Computed ionisation energy, electron affinity and band gap for a set of sheets that contain zirconium

The table below summarises the ionisation energy, electron affinity and band gap of 14 sheets that contain zirconium. All values were obtained from HSE06@PBE calculations performed in GPAW 26.7.0. The geometries used here were obtained from earlier relaxations with PBEsol.

| crystal | ionisation energy (eV) | electron affinity (eV) | band gap (eV) |
|---|---|---|---|
| ZrTe2O8 | 10.40 | 5.7 | 4.74 |
| ZrSn2S6 | 7.18 | 5.3 | 1.90 |
| ZrSn2Se6 | 6.34 | 5.2 | 1.16 |
| ZrMo2O8 | 9.99 | 4.9 | 5.10 |
| ZrHfSeS3 | 6.54 | 4.9 | 1.69 |
| Zr2SeS3 | 6.50 | 4.9 | 1.65 |
| Zr3HfSe6S2 | 6.06 | 4.8 | 1.26 |
| ZrTe2 | 5.71 | 4.8 | 0.92 |
| Zr3PtSe8 | 5.71 | 4.7 | 0.97 |
| Zr2Hf2Se5S3 | 6.14 | 4.7 | 1.41 |
| ZrHf2Se4S2 | 6.07 | 4.7 | 1.40 |
| ZrPt3Se8 | 5.75 | 4.6 | 1.19 |
| ZrHfO4 | 9.06 | 2.5 | 6.52 |
| ZrF2 | 4.42 | 2.1 | 2.34 |

A larger band gap is, for the most part, accompanied by a higher ionisation energy. One exception is ZrF2 relative to ZrSn2Se6. The band gap is 2.34 eV for ZrF2 and 1.16 eV for ZrSn2Se6, but the ionisation energy of ZrF2, 4.42 eV, is lower than the 6.34 eV of ZrSn2Se6. A mean band gap of 5.45 eV is obtained for the 3 crystals that contain oxygen, as opposed to 1.44 eV for the rest of the set.